The table below lists formation energy and maximum atomic spin moment for 16 crystals that contain palladium, all calculated at the PBEsol level with VASP.

| crystal | structure | formation energy (eV/atom) | max. spin moment of an atom (μB) |
|---|---|---|---|
| LiMnPd2 | Heusler | -0.28 | 3.8 |
| MnFeCoNi6Pd3 | Pm | -0.02 | 3.5 |
| Mn2CoPd | P4/mmm | 0.00 | 3.4 |
| MnFeNi5Pd | Immm | -0.06 | 3.3 |
| FeNi3Pd3Pt | P-4m2 | -0.03 | 3.0 |
| AlFePdRh | Pmmm | -0.47 | 2.9 |
| Fe2CoNi4Pd | Pmma | -0.05 | 2.9 |
| FeCo2Pd2 | C2/m | 0.05 | 2.8 |
| Fe5Co4Pd | P4/m | 0.02 | 2.7 |
| Fe4CoNi2Pd | Amm2 | 0.04 | 2.6 |
| Co3Pd | Pmmm | 0.06 | 1.8 |
| Co4Ni5Pd | P4/m | 0.11 | 1.7 |
| Co6NiPd | Pmn2_1 | 0.05 | 1.7 |
| Co12PdIr3 | P-6m2 | 0.09 | 1.7 |
| In2Co3Cu3Ag3Pd | P3m1 | 0.19 | 1.6 |
| Ni2Pd | CdI2 type | 0.08 | 0.7 |

At 0.19 eV/atom, the formation energy of In2Co3Cu3Ag3Pd is the highest in the set, while AlFePdRh comes lowest with -0.47 eV/atom. Where the formation energy is higher, the maximum atomic spin moment is usually smaller. For MnFeCoNi6Pd3 and AlFePdRh, things go the other way: MnFeCoNi6Pd3 leads in formation energy with -0.02 eV/atom against -0.47 eV/atom, but its maximum atomic spin moment is larger, at 3.5 μB compared with 2.9 μB. The 11 crystals that contain cobalt have a mean formation energy of 0.05 eV/atom, and the others one of -0.15 eV/atom.

Whether each of these crystals can actually be made is not shown by such calculations. Some of them exist only on paper.